**Computed density, band gap and volume per atom of crystals that contain selenium**

We calculated the density, band gap and volume per atom of 6 crystals that contain selenium. The method was PBE+D3(BJ)+SOC, and the program was SIESTA. The results are in the table. The mean atomic mass in the table followed directly from each formula.

```
crystal,structure,density (g/cm³),band gap (eV),mean atomic mass (u),volume per atom (Å³)
RbNaSe,half-Heusler,3.017,1.873,62,34.386
Be2TeSe,P-4m2,4.907,1.895,56,19.003
Be4Te3Se,P-43m,5.149,2.011,62,20.067
Be4TeSe3,P-43m,4.611,2.027,50,18.031
KNaSe,half-Heusler,2.504,2.140,47,31.179
BeSe,zinc blende,4.299,2.904,44,16.991
```

Mean atomic mass and band gap tended to move in opposite directions. A higher mean atomic mass usually came with a smaller band gap. The tendency failed for Be4Te3Se and Be2TeSe. Be4Te3Se had a higher mean atomic mass (62 u against 56 u). But its band gap of 2.011 eV was larger than the 1.895 eV of Be2TeSe.